**The lattice parameter a, Debye temperature and formation energy of crystals of the Cu3Au type**

None of the numbers below were measured. The lattice parameter a, Debye temperature and formation energy of these 13 crystals of the Cu3Au type were calculated with MACE-MPA-0 in MACE.

| crystal | a (Å) | elastic Debye temperature (K) | formation energy (eV/atom) |
|---|---|---|---|
| SrSn3 | 4.876 | 186.10 | -0.3901 |
| La3Pb | 5.075 | 168.82 | -0.3934 |
| CaSn3 | 4.773 | 189.91 | -0.3876 |
| Co3Rh | 3.632 | 478.39 | 0.0521 |
| La3Mg | 5.143 | 171.25 | -0.0235 |
| CoCu3 | 3.605 | 371.34 | 0.1579 |
| TaHg3 | 4.325 | 189.85 | 0.4921 |
| NbPt3 | 3.998 | 275.42 | -0.4980 |
| CaPb3 | 4.951 | 137.10 | -0.3215 |
| ScGa3 | 4.126 | 342.23 | -0.5147 |
| Ni3Pt | 3.656 | 392.23 | -0.0629 |
| HfIr3 | 3.972 | 365.24 | -0.7972 |
| Pd3Pt | 3.951 | 270.55 | -0.0220 |

A higher Debye temperature mostly comes with a smaller lattice parameter a. Not every crystal fits. La3Mg has a Debye temperature of 171.25 K and CaPb3 one of 137.10 K, so the Debye temperature of La3Mg is higher. Yet the lattice parameter a of La3Mg is larger: 5.143 Å against 4.951 Å. The same thing happens with ScGa3 and Pd3Pt. With 342.23 K, ScGa3 has the higher Debye temperature of the two (Pd3Pt has 270.55 K), and still its lattice parameter a is larger, at 4.126 Å against 3.951 Å for Pd3Pt. Of all the crystals here, Co3Rh has the highest Debye temperature (478.39 K) and CaPb3 the lowest (137.10 K).